## Crystals that contain gold and their calculated band gaps

The following table contains band gaps for 6 crystals that contain gold. The values were calculated with Quantum ESPRESSO at the revPBE+D3(BJ) level. All crystal structures had first been relaxed with PBE+D3(BJ) before the values were calculated. No calculation is required for the mean atomic mass, which is determined by the formula.

```
crystal    structure  band gap (eV)  mean atomic mass (u)
AuBiAsF         P3m1          0.000                 125.0
AuBiPF          P3m1          0.000                 114.0
AuSbI2Cl2       P3m1          0.000                 107.2
GaAuCl4         C2/m          1.109                  68.1
K2AuF5          Cmcm          0.699                  46.3
Li2AuF5         Cmcm          1.249                  38.2
```

Crystals with a larger band gap tend to have a lower mean atomic mass. Against this trend, the mean atomic mass of GaAuCl4 (68.1 u) is higher than that of K2AuF5 (46.3 u), even though the band gap of GaAuCl4 (1.109 eV) is larger than that of K2AuF5 (0.699 eV).